# The elastic constant C11, minimum optical phonon frequency and elastic constant C12 of crystals that contain platinum

Here we look at 8 crystals that contain platinum. For each one, the table gives the elastic constant C11, minimum optical phonon frequency and elastic constant C12 as calculated with PET-OMat-S using UPET 0.3.1.

```
crystal	structure	C11 (GPa)	min. optical phonon at Γ (cm⁻¹)	C12 (GPa)
Al3CoAgPt	P4mm	152	57	134.78
Co2NiPt4Ir	P4/mmm	150	66	261.29
MnFe3Pt4	I4/mmm	282	67	74.29
Fe5Co2Ni2Pt	P4/mmm	138	69	187.55
MnNi2Pt	R-3m	265	71	91.34
FeNi6Pt	Fm-3m	262	107	146.07
Fe3Ni2Pt	P3m1	311	108	142.76
AgPt3	Cu3Au type	235	110	169.52
```

Among these crystals, Fe3Ni2Pt has the highest elastic constant C11 (311 GPa). The lowest value, 138 GPa, is found for Fe5Co2Ni2Pt. One trend stands out: when the elastic constant C11 is higher, the elastic constant C12 is in most cases lower. Exceptions do occur, such as FeNi6Pt compared with Al3CoAgPt. With 262 GPa against 152 GPa, FeNi6Pt has the higher elastic constant C11, but its elastic constant C12 (146.07 GPa) is higher than that of Al3CoAgPt (134.78 GPa). Even with almost the same elastic constant C11, 152 GPa for Al3CoAgPt and 150 GPa for Co2NiPt4Ir, these two crystals differ clearly in elastic constant C12, at 134.78 GPa and 261.29 GPa.